# Net spin moment per atom and volume per atom for a set of crystals of space group P-1

Using VASP 6.6.1 with PBE+U, we calculated the net spin moment per atom and volume per atom of 14 crystals of space group P-1. Here are the numbers.

| crystal | net moment per atom (μB) | volume per atom (Å³) |
|---|---|---|
| V2MnCu2O8 | 0.000 | 14.2 |
| SrCo2As2O8 | 0.000 | 13.5 |
| BaV3CoO10 | 0.000 | 14.0 |
| KFeGe3O8 | 0.000 | 16.8 |
| VMn2SbO6 | 0.000 | 14.3 |
| Li3MnB3O7 | 0.000 | 10.2 |
| VTl2I6O18 | 0.037 | 17.0 |
| V4Mn2Fe3O18 | 0.074 | 11.7 |
| Sr2MnZn2F12 | 0.176 | 14.1 |
| Na6FeB4O10 | 0.190 | 13.4 |
| V2NiO6 | 0.222 | 11.4 |
| Rb4MnGe2O7 | 0.357 | 21.1 |
| Rb2CoNi3F10 | 0.563 | 15.4 |
| VMn6HgO12 | 1.250 | 10.8 |

Comparing the net spin moment per atom with the volume per atom across the table shows no clear pattern.